## Calculated elastic constant C44, elastic constant C11 and Young's modulus of crystals with the rock-salt structure

We calculated the elastic constant C44, elastic constant C11 and Young's modulus of 18 crystals with the rock-salt structure with WC, using Quantum ESPRESSO, and collected the results in the table below.

```
crystal  C44 (GPa)  C11 (GPa)  Young's modulus (GPa)
TaC         179.61      752.4                 550.15
NbC         171.80      701.0                 519.08
VC          197.16      696.5                 551.19
TiN         170.48      638.8                 491.16
ScN         170.72      428.6                 397.11
GaN         212.76      351.8                 373.55
YN          124.95      345.4                 305.84
InN         123.83      283.6                 260.35
ScS          35.96      270.6                 151.98
YP           45.82      221.9                 152.47
LaS          23.62      219.4                 112.24
GeSe         32.45      188.2                 119.64
VSe           3.79      182.2                  53.98
YSb          23.84      164.3                  96.08
InAs         17.64      150.9                  77.56
PbSe         17.43      140.3                  76.86
KCl           6.40       40.0                  24.32
CsCl          3.85       31.8                  16.93
```

Ordering the crystals by rising elastic constant C44 puts them roughly in order of rising Young's modulus too. GaN and NbC go against this. GaN has the higher elastic constant C44 (212.76 GPa against 171.80 GPa), yet its Young's modulus is lower (373.55 GPa against 519.08 GPa).